The table lists the band gap, lattice parameter b and mean nearest-neighbour distance of 9 crystals of space group Pm that contain lead, calculated with r2SCAN+rVV10 in the unnamed plane-wave code.

```
crystal     band gap (eV)  b (Å)  mean nearest-neighbour distance (Å)
SiGe4Sn2Pb          0.000  4.234                                 2.54
Ge2SnPbSe4          0.954  4.005                                 2.63
Ge3PbSe4            0.331  3.858                                 2.57
SrPb3O4             2.217  4.857                                 2.26
Pb4TeSeS2           0.526  4.336                                 2.89
Pb3C                0.000  3.566                                 2.49
Pb4SO3              2.020  5.114                                 2.27
GePb3Se4            0.472  4.040                                 2.70
Pb4Te2SeS           0.629  4.427                                 2.95
```

- Of these crystals, Pb4SO3 has the largest lattice parameter b, at 5.114 Å, and Pb3C the smallest lattice parameter b, at 3.566 Å.
- The lattice parameter b mostly follows the band gap, being larger in crystals whose band gap is larger.
- The tendency fails for Ge2SnPbSe4 compared with SiGe4Sn2Pb: band gap 0.954 eV against 0.000 eV, yet lattice parameter b 4.005 Å against 4.234 Å, so its lattice parameter b is smaller despite its larger band gap.
- The lattice parameter b averages 4.626 Å among the 3 crystals that contain sulfur and 4.093 Å among the others.

Calculations of this kind do not show whether all of these crystals can be made. Some exist only on paper.